For 10 crystals of space group Cmmm, the table gives the bulk modulus, shear modulus and maximum zone-centre phonon frequency without LO shift as calculated with SevenNet-0 in SevenNet.

```
crystal     bulk modulus (GPa)  shear modulus (GPa)  max. phonon at Γ, no LO shift (cm⁻¹)
MgSn3                       41                 2.83                                  85.7
FePb3S4                     58                21.89                                 268.1
NiAgF4                      69                11.85                                 379.3
TaSeO                      145                49.01                                 508.0
Sn3PbO8                    151                65.13                                 664.8
Co3IrSi8                   162                14.94                                 380.4
Al6CoNiRu4                 169                53.86                                 329.6
TiIr3O8                    246                66.85                                 690.0
SiGeO4                     247               153.78                                 867.6
ZrHf3N4                    275                93.66                                 489.9
```

We find the highest shear modulus for SiGeO4, at 153.78 GPa, and the lowest shear modulus for MgSn3, at 2.83 GPa. Where the bulk modulus is higher, the shear modulus tends to be higher too.

Compare Co3IrSi8 and TaSeO. The bulk modulus of Co3IrSi8 is higher, 162 GPa against 145 GPa, but its shear modulus is lower: 14.94 GPa against 49.01 GPa. On average, the shear modulus is 83.69 GPa for the 4 crystals that contain oxygen and 33.17 GPa for the others. Compare TiIr3O8 and SiGeO4. Their bulk modulus nearly matches (246 GPa, 247 GPa), while the shear modulus clearly differs (66.85 GPa, 153.78 GPa).